**Data set: band gap and volume per atom of crystals that contain oxygen**

What follows is a table of band gap and volume per atom for 9 crystals that contain oxygen, computed with VASP at the r2SCAN level. The column with the mean atomic mass is taken from the formula of each crystal rather than from the calculations.

| crystal | mean atomic mass (u) | band gap (eV) | volume per atom (Å³) |
|---|---|---|---|
| WSi3O8 (Immm) | 33 | 0.21 | 8.7 |
| Mg2SiSnO6 (R3) | 29 | 4.36 | 9.9 |
| Li8TiSnO8 (Amm2) | 19 | 4.10 | 10.1 |
| TiZnO3 (cubic perovskite) | 32 | 0.00 | 11.0 |
| SrVO3 (cubic perovskite) | 37 | 0.00 | 11.4 |
| CdCu7O8 (P3m1) | 43 | 0.00 | 11.7 |
| NaCuO2 (Cmc2_1) | 30 | 1.31 | 11.8 |
| Sr3HfNb2O9 (P4/mmm) | 51 | 0.00 | 13.4 |
| KInO2 (R-3m) | 46 | 1.23 | 16.9 |

In general, the volume per atom follows the mean atomic mass: where the mean atomic mass is higher, the volume per atom is usually larger too. One departure from this trend is WSi3O8: its mean atomic mass of 33 u is higher than that of Li8TiSnO8 (19 u), yet its volume per atom, 8.7 Å³, is smaller than the 10.1 Å³ of Li8TiSnO8. The volume per atom is largest for KInO2, with 16.9 Å³, and smallest for WSi3O8, with 8.7 Å³.